### The density, volume per atom and formation energy of crystals of space group Cmmm that contain oxygen from calculation

Using VASP 6.6.1 and PBEsol, we determined the density, volume per atom and formation energy of 8 crystals of space group Cmmm that contain oxygen. The table summarizes these results. The mean atomic mass was not a result of the calculations but followed from the chemical formula.

```
crystal     density (g/cm³)  volume per atom (Å³)  mean atomic mass (u)  formation energy (eV/atom)
As2O5                 4.952                  11.0                 32.83                      −0.910
Ba2SrTi3O9            5.850                  12.3                 43.32                      −3.265
Zn2SnO4               6.326                  11.8                 44.78                      −1.568
TaNb3O8               6.975                  11.7                 48.97                      −2.664
TaVO4                 7.538                  10.9                 49.31                      −2.641
ZrTi2Pb3O9            8.221                  12.8                 63.50                      −2.438
Zr2HfPb3O9            8.828                  14.1                 75.10                      −2.561
TiRuPb4O8             9.472                  13.8                 78.98                      −1.512
```

The highest formation energy in the table was found for As2O5, at −0.910 eV/atom, and the lowest for Ba2SrTi3O9, at −3.265 eV/atom. We found no systematic connection between the volume per atom and the formation energy here. For Zn2SnO4 and TaNb3O8, the volume per atom was almost equal (11.8 Å³ against 11.7 Å³), whereas the formation energy differed clearly (−1.568 eV/atom against −2.664 eV/atom).